### The formation energies of crystals of space group P3m1

For 6 crystals of space group P3m1, the table gives the formation energies. These are calculated values, obtained with PBEsol in Quantum ESPRESSO 7.5. The mean atomic mass is not a result of the calculations. It follows directly from the formula.

```
crystal     formation energy (eV/atom)  mean atomic mass (u)
Li3Ag3BrF5                     −1.7615                 43.28
Mg5CdSe6                       −1.1039                 58.98
Ti3Al2W3C4                     −0.5591                 66.43
Cd2SbBr                        −0.2468                106.62
FeGe2Te2Se                      0.0286                 89.21
Si6Ge7Pb2C                      0.3241                 68.96
```

Of all the crystals listed, Si6Ge7Pb2C has the highest formation energy (0.3241 eV/atom) and Li3Ag3BrF5 the lowest (−1.7615 eV/atom). As a rule, the formation energy is higher where the mean atomic mass is higher, with some exceptions. The trend does not hold for Cd2SbBr and Si6Ge7Pb2C. With 106.62 u against 68.96 u, Cd2SbBr has the higher mean atomic mass, and still its formation energy, at −0.2468 eV/atom, is lower than that of Si6Ge7Pb2C, at 0.3241 eV/atom.